Table of density, maximum atomic spin moment and band gap for crystals of space group P-6m2 that contain chlorine

Recorded below are the density, maximum atomic spin moment and band gap of 11 crystals of space group P-6m2 that contain chlorine. Every value was calculated with PBE using the unnamed plane-wave code.

| crystal | density (g/cm³) | max. spin moment of an atom (μB) | band gap (eV) |
|---|---|---|---|
| La2Mn2N3Cl3 | 4.42 | 3.942 | 0.000 |
| Y2Mn2N3Cl3 | 4.00 | 3.695 | 0.000 |
| Sc2Ni2N3Cl3 | 3.87 | 1.064 | 0.000 |
| Sc2Fe2N3Cl3 | 3.64 | 3.244 | 0.000 |
| Mn2In2N3Cl3 | 4.75 | 3.528 | 0.000 |
| Sc2Mn2N3Cl3 | 3.57 | 3.454 | 0.000 |
| Mn2BiCl | 6.18 | 4.102 | 0.216 |
| Mn2PCl | 4.22 | 3.571 | 0.434 |
| Mn2SbCl | 4.94 | 4.008 | 0.493 |
| Mn2AsCl | 4.73 | 3.857 | 0.615 |
| CsRbNi2Cl6 | 3.34 | 1.483 | 1.224 |

Sorting the table by density shows the maximum atomic spin moment increasing for the most part. An exception is Sc2Ni2N3Cl3: its density is higher than that of Sc2Mn2N3Cl3 (3.87 g/cm³ against 3.57 g/cm³), yet its maximum atomic spin moment is smaller (1.064 μB against 3.454 μB). A mean density of 4.60 g/cm³ is found for the 8 crystals that contain manganese, and of 3.62 g/cm³ for the rest.